**Crystals with the cubic perovskite structure, with computed density of states near the Fermi level and net spin moment per atom**

The table below lists the density of states near the Fermi level and net spin moment per atom of 8 crystals with the cubic perovskite structure, as calculated with WC in FLEUR. All structures used here had been relaxed beforehand, with PBEsol. The mean atomic mass is not a result of the calculations but follows directly from the chemical formula.

| crystal | DOS within 0.2 eV of the Fermi level (states/eV per atom) | net moment per atom (μB) | mean atomic mass (u) |
|---|---|---|---|
| KCoF3 | 0.912 | 0.60 | 31.0 |
| LaMnO3 | 0.242 | 0.69 | 48.4 |
| NdCrO3 | 1.500 | 1.20 | 48.8 |
| RuPbO3 | 0.603 | 0.26 | 71.3 |
| SrVO3 | 0.311 | 0.00 | 37.3 |
| NiHgF3 | 0.479 | 0.41 | 63.3 |
| NdMnO3 | 1.608 | 1.32 | 49.4 |
| KFeF3 | 0.770 | 0.80 | 30.4 |

The largest net spin moment per atom in the table is found for NdMnO3, at 1.32 μB, and the smallest net spin moment per atom for SrVO3, at 0.00 μB. As a rule, though not without exceptions, the net spin moment per atom is larger for those crystals whose density of states near the Fermi level is higher. Exceptions do occur. For RuPbO3, a density of states near the Fermi level of 0.603 states/eV per atom is found together with a net spin moment per atom of 0.26 μB, and for LaMnO3, a density of states near the Fermi level of 0.242 states/eV per atom together with a net spin moment per atom of 0.69 μB. Thus RuPbO3 has the higher density of states near the Fermi level, but its net spin moment per atom is smaller.